# Net spin moments per atom for a set of crystals of space group Cm

We calculated the net spin moments per atom of 10 crystals of space group Cm with r2SCAN, using VASP. The results are given in the table. All structures were first relaxed with PBEsol. The mean atomic mass follows directly from the formula and was not calculated.

```
crystal     net moment per atom (μB)  mean atomic mass (u)
MnCdTe2                         0.00                 105.6
FePd5                           0.82                  98.0
FePt3B4                         0.12                  85.5
Cr2CuTe2S2                      0.76                  69.6
Co4Ni2Ru                        1.31                  64.9
Mn3InAuO8                       0.69                  46.5
MnInO3                          0.00                  43.6
AlCo                            0.41                  43.0
TiCrCN                          0.00                  31.5
Ti2NbVO8                        0.17                  30.6
```

The net spin moment per atom and the mean atomic mass show no clear relation in this table.